Films with (11-20) faces: computed density of states near the Fermi level and work function

The table lists density of states near the Fermi level and work function for 13 films with (11-20) faces, calculated at the AM05 level with SIESTA. All crystal structures are those relaxed with PBE before the present runs.

| crystal | crystal structure | film | DOS within 0.2 eV of the Fermi level (states/eV per atom) | work function (eV) |
|---|---|---|---|---|
| NbSiC2(11-20) | R3m | 9.6 Å | 0.33 | 3.75 |
| Cu3AgPt(11-20) | R3m | 5.5 Å | 0.38 | 4.24 |
| Zr4CN3(11-20) | R-3m | 8.2 Å | 0.38 | 2.38 |
| NbMoN2(11-20) | P-6m2 | 8.9 Å | 0.44 | 3.84 |
| Nb4CS2N(11-20) | P-3m1 | 8.3 Å | 0.55 | 3.78 |
| MoN(11-20) | P6_3/mmc | 5.7 Å | 0.57 | 3.90 |
| Al4CoAg(11-20) | R-3m | 6.2 Å | 0.61 | 4.22 |
| NbVCN(11-20) | P3m1 | 8.7 Å | 0.69 | 3.40 |
| Ba2ScAsC(11-20) | P-6m2 | 4.2 Å | 0.70 | 0.81 |
| MgZr3Hf2(11-20) | – | 10 Å, Mg at the surface | 1.09 | 2.70 |
| LiZr3Hf2(11-20) | – | 10 Å, Li at the surface | 1.12 | 2.59 |
| Zr3Hf2Ga(11-20) | – | 10 Å, Ga at the surface | 1.26 | 3.27 |
| CoRh(11-20) | R-3m | 6.6 Å | 1.51 | 4.11 |

The densities of states near the Fermi level span 0.33 states/eV per atom (NbSiC2(11-20)) to 1.51 states/eV per atom (CoRh(11-20)). Knowing the work function of a crystal here says little about its density of states near the Fermi level. The mean density of states near the Fermi level is 1.16 states/eV per atom for the 3 crystals that contain hafnium and 0.62 states/eV per atom for all others.